The table below lists 19 crystals of space group Pmm2. For each crystal it gives the density of states near the Fermi level and net spin moment per atom. All values were calculated with r2SCAN in VASP. The crystal structures were relaxed before these calculations. This was done with another method, PBE.

\begin{tabular}{lrr}
\hline
crystal & DOS within 0.2 eV of the Fermi level (states/eV per atom) & net moment per atom (μB) \\
\hline
ZrHf2CrN4 & 0.353 & 0.366 \\
FeCoNi2 & 0.896 & 1.509 \\
MnAuIr2 & 0.834 & 0.810 \\
ZnFeNiAu & 0.628 & 0.899 \\
Fe2Ni3Pd2Pt & 0.637 & 1.230 \\
Co2NiCu & 0.885 & 1.079 \\
TiSiSnC & 0.410 & 0.377 \\
Ti3Al3Ru2 & 0.606 & 0.210 \\
TiRuPb2O6 & 0.139 & 0.203 \\
FeRuSb2O6 & 0.676 & 0.464 \\
AlCo & 0.507 & 0.587 \\
Co2NiRh & 0.765 & 1.375 \\
Fe2CoNi & 0.821 & 2.020 \\
Co2NiPd & 0.981 & 1.217 \\
NiCu2Pt & 0.750 & 0.207 \\
CoNiCu2 & 0.661 & 0.585 \\
MnNi2Au & 0.700 & 1.326 \\
MnCoPd3Pt3 & 0.726 & 1.028 \\
Co2NiAg & 0.900 & 1.113 \\
\hline
\end{tabular}

Let us start with the density of states near the Fermi level. Co2NiPd has the highest density of states near the Fermi level in the table, at 0.981 states/eV per atom. TiRuPb2O6 has the lowest, at 0.139 states/eV per atom. The net spin moment per atom and the density of states near the Fermi level tend to move together. Where the net spin moment per atom is larger, the density of states near the Fermi level is usually higher too. A few crystals may not follow this. Not every crystal follows this trend. Compare ZnFeNiAu with NiCu2Pt. ZnFeNiAu has the larger net spin moment per atom of the two, 0.899 μB against 0.207 μB. Yet its density of states near the Fermi level is lower, 0.628 states/eV per atom against 0.750 states/eV per atom. Look at TiRuPb2O6 and NiCu2Pt. They nearly share the same net spin moment per atom: 0.203 μB against 0.207 μB. But the density of states near the Fermi level of TiRuPb2O6 is 0.139 states/eV per atom, while that of NiCu2Pt is 0.750 states/eV per atom. The table contains 3 crystals that contain titanium. For these, the mean density of states near the Fermi level comes to 0.385 states/eV per atom. For all others it comes to 0.733 states/eV per atom.